# Table of Debye temperature and volume per atom for crystals that contain iron

This file holds Debye temperature and volume per atom for 10 crystals that contain iron. The values come from PET-OMat-S calculations run in UPET.

```
crystal      structure  elastic Debye temperature (K)  volume per atom (Å³)
Fe2CoNi2           R3m                          397.2                11.141
Fe4C             Pm-3m                          387.8                10.644
TaVFe2O8          Amm2                          418.3                12.957
Fe2Ni2PdIr3       Pmm2                          382.4                13.098
Ba2TaFeO6       P4/mmm                          487.5                13.884
TaFe2B4           Immm                          708.5                 8.584
Mn2Fe3Co          P3m1                          543.4                10.324
MnFeP            P-62m                          560.4                11.308
FeCoO3             R-3                          655.4                 9.586
MnFeB           P4/mbm                          655.4                 8.858
```

In most cases, the Debye temperature is lower where the volume per atom is larger. This is a tendency, not a rule. The trend does not hold for Ba2TaFeO6 and Fe4C. Volume per atom: 13.884 Å³ for Ba2TaFeO6, 10.644 Å³ for Fe4C. Debye temperature: 487.5 K for Ba2TaFeO6, 387.8 K for Fe4C. So Ba2TaFeO6 has the larger volume per atom, but its Debye temperature is higher. Fe2CoNi2 and MnFeP have nearly the same volume per atom (11.141 Å³ and 11.308 Å³). Their Debye temperature differs clearly: 397.2 K against 560.4 K. 3 crystals in the table contain oxygen. Their mean volume per atom is 12.142 Å³, against 10.565 Å³ for the rest. Ba2TaFeO6 has the largest volume per atom in the table, 13.884 Å³. TaFe2B4 has the smallest volume per atom, 8.584 Å³.